**Density, mean nearest-neighbour distance and band gap across crystals that contain lithium**

The numbers in this table are calculated, not measured: density, mean nearest-neighbour distance and band gap for 14 crystals that contain lithium, from LAK runs in VASP 6.6.1. The mean atomic mass is not a calculated result. It follows directly from the formula. Calculations of this kind don't show whether all of these crystals can be made, and some exist only on paper.

| crystal | density (g/cm³) | mean nearest-neighbour distance (Å) | mean atomic mass (u) | band gap (eV) |
|---|---|---|---|---|
| Li4Cl3F (Pm-3m) | 2.14 | 2.456 | 19.1 | 6.7 |
| Li2O (antifluorite) | 2.12 | 1.966 | 10.0 | 6.0 |
| Li5TaO5 (C2/m) | 4.52 | 1.969 | 26.9 | 4.5 |
| NaLiS (half-Heusler) | 1.77 | 2.664 | 20.7 | 4.2 |
| Li4ZrTiSi2O10 (P4mm) | 3.32 | 1.774 | 21.3 | 3.7 |
| LiV4BiO12 (P-1) | 4.63 | 1.794 | 34.0 | 2.0 |
| LiZnAs (half-Heusler) | 4.56 | 2.592 | 49.1 | 1.5 |
| Li5TaS5 (C2/m) | 3.05 | 2.456 | 34.2 | 1.3 |
| LiGaSi (half-Heusler) | 3.37 | 2.560 | 34.9 | 0.8 |
| LiNiO2 (P4/mmm) | 5.11 | 1.924 | 24.4 | 0.0 |
| Li4AlGaRh2 (P-4m2) | 5.03 | 2.586 | 41.3 | 0.0 |
| Li3In2 (R-3m) | 4.22 | 2.857 | 50.1 | 0.0 |
| LiAs (P4/mmm) | 4.15 | 2.840 | 40.9 | 0.0 |
| LiOsO3 (R-3c) | 8.07 | 1.919 | 49.0 | 0.0 |

Of all crystals in the table, LiOsO3 has the highest density (8.07 g/cm³) and NaLiS the lowest density (1.77 g/cm³). In most cases the crystal with the larger band gap has the lower density. Li5TaO5 and Li5TaS5 don't fit this. The band gap of Li5TaO5 is larger (4.5 eV vs. 1.3 eV), but its density of 4.52 g/cm³ is higher than the 3.05 g/cm³ of Li5TaS5.